Results for crystals of space group Cm that contain oxygen: effective electron mass, formation energy, density and mean nearest-neighbour distance

This table contains effective electron mass, formation energy, density and mean nearest-neighbour distance of 7 crystals of space group Cm that contain oxygen. The values come from r2SCAN+D3(BJ)-ATM calculations run in the unnamed plane-wave code.

| crystal | electron mass (mₑ) | formation energy (eV/atom) | density (g/cm³) | mean nearest-neighbour distance (Å) |
|---|---|---|---|---|
| MgZn3Cd2O6 | 0.181 | -1.6549 | 5.73 | 1.99 |
| In2SiGeO7 | 0.324 | -2.1957 | 5.39 | 1.75 |
| Mg2Zn3CdO6 | 0.244 | -1.9587 | 5.08 | 1.97 |
| Ga2SiGeO7 | 0.349 | -2.2398 | 4.87 | 1.71 |
| CaMg2ZnCd2O6 | 0.289 | -2.1117 | 4.71 | 2.02 |
| Al2SiGeO7 | 0.460 | -2.7959 | 3.88 | 1.69 |
| Sc2SiGeO7 | 2.163 | -3.1307 | 3.84 | 1.74 |

Sc2SiGeO7 has the largest effective electron mass, at 2.163 mₑ. MgZn3Cd2O6 has the smallest, at 0.181 mₑ. The sequence obtained by sorting on formation energy is the sequence obtained by sorting on effective electron mass, reversed. The effective electron mass decreases steadily through the series Al2SiGeO7 0.460 mₑ, Ga2SiGeO7 0.349 mₑ, In2SiGeO7 0.324 mₑ, in which one element is replaced by the next heavier member of its group.